# Formation energies for a set of crystals of space group Cmmm

Listed below are the formation energies of 7 crystals of space group Cmmm, as calculated with PBE in Quantum ESPRESSO 7.5. The column for mean atomic mass comes straight from the formula of each crystal, not from the calculations.

| crystal | mean atomic mass (u) | formation energy (eV/atom) |
|---|---|---|
| W3H8 | 51 | 0.544 |
| ZrTi3Se8 | 72 | −1.035 |
| IrRuMo2O8 | 51 | −1.397 |
| W3O8 | 62 | −2.043 |
| Sr3TiRu2O9 | 44 | −2.241 |
| TaW2O8 | 62 | −2.283 |
| Hf3WO8 | 71 | −2.955 |

At the top end of the formation energy range stands W3H8 with 0.544 eV/atom. The bottom end is Hf3WO8 with −2.955 eV/atom. Knowing the formation energy of a crystal here says little about its mean atomic mass.